**Calculated gap between filled and empty levels and defect formation energy across point defects in crystals that contain oxygen**

In what follows, 13 point defects in crystals that contain oxygen are compared by their gap between filled and empty levels and defect formation energy, all calculated with r2SCAN in VASP.

```
crystal    crystal structure                                               defect  gap between filled and empty levels (eV)  defect formation energy (eV)
WMoO6                   P4mm                   W-on-Mo antisite, cell of 32 atoms                                      0.57                          -0.8
HfSn3O8                 C222                    Hf interstitial, cell of 37 atoms                                      0.92                           0.8
Na6S5O                  P31m          Na vacancy (11-fold site), cell of 35 atoms                                      0.00                           2.4
LiO                 P6_3/mmc           Li vacancy (site 1 of 2), cell of 31 atoms                                      0.00                           4.0
ZrHfSn2O8                 Pm  O vacancy (next to 2 Sn and 1 Zr), cell of 23 atoms                                      1.76                           4.2
HfGeO4                P6_3mc            O vacancy (site 2 of 2), cell of 35 atoms                                      4.23                           4.5
TiO2                    Pbcn                         Ti vacancy, cell of 23 atoms                                      0.30                           5.9
SiO2                    C2/c            O vacancy (site 3 of 5), cell of 23 atoms                                      5.49                           6.5
Sr4SnO6                 R-3c           Sr vacancy (6-fold site), cell of 43 atoms                                      0.00                           7.7
AlGa3O6                   R3           Ga vacancy (site 3 of 3), cell of 39 atoms                                      0.30                           9.6
LuAsO4              I4_1/amd                         As vacancy, cell of 47 atoms                                      1.03                           9.7
MgGa2O4                 Imma           Ga vacancy (4-fold site), cell of 27 atoms                                      0.00                          10.3
HfO2                P4_2/nmc                    Hf interstitial, cell of 25 atoms                                      1.23                          17.0
```

Of the crystals listed, the Hf interstitial in HfO2 has the highest defect formation energy, 17.0 eV, and the W-on-Mo antisite in WMoO6 the lowest, -0.8 eV. No clear connection between the defect formation energy and the gap between filled and empty levels appears in these data. The energies listed are for neutral defects, with atoms exchanged with the pure elements.